## Table of Debye temperature and mean nearest-neighbour distance for crystals that contain titanium

The table lists Debye temperature and mean nearest-neighbour distance for 12 crystals that contain titanium. All values were calculated with MACE-MPA-0 in MACE 0.3.16.

| crystal | structure | elastic Debye temperature (K) | mean nearest-neighbour distance (Å) |
|---|---|---|---|
| TiNbCN | P3m1 | 679 | 2.20 |
| Y2HfTiO7 | Cm | 360 | 1.96 |
| TiSiO4 | I4_1md | 915 | 1.81 |
| Ti3MoSi2 | Fmm2 | 556 | 2.56 |
| CaHfTiPbO6 | Pm | 362 | 2.03 |
| Li8TiSnO8 | Amm2 | 563 | 1.93 |
| TiWSi4 | F222 | 627 | 2.53 |
| Ba2TiTaO6 | P4/mmm | 478 | 2.19 |
| ScTiInSiO7 | P1 | 509 | 1.80 |
| Zr2HfTiNbN5 | Imm2 | 542 | 2.20 |
| Ti2TaNbO8 | C2/m | 535 | 2.01 |
| Ti3Al3CoIr2Ru3 | Imm2 | 478 | 2.60 |

The Debye temperature ranges from 360 K for Y2HfTiO7 to 915 K for TiSiO4. Across this table, knowing the Debye temperature of a crystal says little about its mean nearest-neighbour distance. The 3 crystals that contain hafnium have a mean Debye temperature of 421 K. For the others the mean is 593 K.